## Computed values for crystals of space group P2_1/c: minimum direct gaps

Calculated minimum direct gaps are given for 9 crystals of space group P2_1/c. The calculations were done with HSE06@PBE in GPAW. The crystal structures were relaxed beforehand with PBEsol. This is a different method. No calculation gives the mean atomic mass. It is read from the formula.

| crystal | minimum direct gap (eV) | mean atomic mass (u) |
|---|---|---|
| ZrS2 | 1.9 | 52 |
| BaGa2As2 | 1.9 | 85 |
| BaPSe3 | 3.1 | 81 |
| ZrO2 | 5.6 | 41 |
| IrAs2 | 1.5 | 114 |
| ZrSe2 | 1.4 | 83 |
| Sn2P2O7 | 4.3 | 37 |
| HfSiO4 | 5.0 | 45 |
| BaPTe3 | 1.7 | 110 |

On the whole, the minimum direct gap is smaller in crystals whose mean atomic mass is higher. The trend is not without exceptions. One exception is BaPTe3 compared with ZrSe2: BaPTe3 has the higher mean atomic mass of the two (110 u against 83 u), yet its minimum direct gap is larger (1.7 eV against 1.4 eV). Of all entries, the minimum direct gap of ZrO2 is largest (5.6 eV). That of ZrSe2 is smallest (1.4 eV).